Computed values of maximum zone-centre phonon frequency without LO shift and shear modulus for crystals of four elements

The maximum zone-centre phonon frequency without LO shift and shear modulus of 12 crystals of four elements were calculated with SevenNet-0 by means of SevenNet. The values are reported in the table below.

```
crystal             max. phonon at Γ, no LO shift (cm⁻¹)  shear modulus (GPa)
Ti2Al3IrRu4 (P4mm)                                338.15                 64.4
HfTiTaCo9 (P4mm)                                  242.61                 51.8
ZrTiMoN3 (I4mm)                                   532.31                 68.4
FeRuBi2O6 (R3)                                    507.62                 27.1
ZrHf2TiN4 (R3m)                                   532.95                102.1
CrFeCoGe (F-43m)                                  209.06                 10.6
Mg2Cd3SeS4 (R3m)                                  335.18                 13.6
Y2TaNbO8 (P2)                                     774.44                 59.1
Y3Sc2GaN6 (Cm)                                    607.96                 80.7
In4Sb2AsP (R3m)                                   281.01                 12.4
BaFeCO2 (P4/mmm)                                  744.14                 45.1
Cd3Hg3Se2S4 (Cm)                                  262.74                 12.8
```

As a rule, though not without exceptions, the crystals with the higher shear moduli are also those with the higher maximum zone-centre phonon frequencies without LO shift. The tendency does not hold for Ti2Al3IrRu4 and BaFeCO2. Here Ti2Al3IrRu4 has the higher shear modulus (64.4 GPa, against 45.1 GPa for BaFeCO2), but its maximum zone-centre phonon frequency without LO shift, 338.15 cm⁻¹, is lower than the 744.14 cm⁻¹ found for BaFeCO2. The 3 crystals that contain nitrogen have a mean shear modulus of 83.7 GPa, while the mean for the remaining crystals is 33.0 GPa.